**Data memo: formation energy and mean nearest-neighbour distance of crystals that contain thallium**

This table collects formation energy and mean nearest-neighbour distance for 14 crystals that contain thallium, all obtained from PET-MAD-S 1.6 calculations in UPET 0.3.1.

<table>
<tr><th>crystal</th><th>structure</th><th>formation energy (eV/atom)</th><th>mean nearest-neighbour distance (Å)</th></tr>
<tr><td>Ba2NaTlI6</td><td>P4/mmm</td><td>-1.5538</td><td>3.597</td></tr>
<tr><td>CsTlCl2</td><td>P-3m1</td><td>-1.7032</td><td>3.309</td></tr>
<tr><td>TlPbI3</td><td>Cmcm</td><td>-0.9246</td><td>3.281</td></tr>
<tr><td>CsRbYTlCl6</td><td>F-43m</td><td>-2.2292</td><td>2.944</td></tr>
<tr><td>Li2MgTl</td><td>Heusler</td><td>-0.2289</td><td>2.898</td></tr>
<tr><td>CsKTlAgCl6</td><td>P4/nmm</td><td>-1.4572</td><td>2.838</td></tr>
<tr><td>InTlS2</td><td>I4/mcm</td><td>-0.7166</td><td>2.713</td></tr>
<tr><td>VTl3Se4</td><td>I-43m</td><td>-0.6708</td><td>2.628</td></tr>
<tr><td>Ga2Tl2SeS3</td><td>Pm</td><td>-0.4505</td><td>2.478</td></tr>
<tr><td>Ga2InTl3C3</td><td>P-62m</td><td>0.6946</td><td>2.430</td></tr>
<tr><td>Tl8Te2SeC4S</td><td>R3m</td><td>0.7257</td><td>2.410</td></tr>
<tr><td>TlCuSeS</td><td>P-4</td><td>-0.3290</td><td>2.403</td></tr>
<tr><td>InTlAu2S4</td><td>P222_1</td><td>-0.2757</td><td>2.382</td></tr>
<tr><td>GaIn3Tl4C6</td><td>Pm</td><td>1.1763</td><td>2.199</td></tr>
</table>

As a rule, the formation energy is lower for the crystals whose mean nearest-neighbour distance is larger. Compare Li2MgTl and VTl3Se4. The mean nearest-neighbour distance is 2.898 Å for Li2MgTl and 2.628 Å for VTl3Se4, and the formation energy is -0.2289 eV/atom for Li2MgTl and -0.6708 eV/atom for VTl3Se4. The crystal with the larger mean nearest-neighbour distance thus has the higher formation energy, against the tendency. Another deviation occurs between Ba2NaTlI6 and CsRbYTlCl6. The mean nearest-neighbour distance is larger for Ba2NaTlI6 (3.597 Å) than for CsRbYTlCl6 (2.944 Å), whereas the formation energy is higher for Ba2NaTlI6 (-1.5538 eV/atom) than for CsRbYTlCl6 (-2.2292 eV/atom).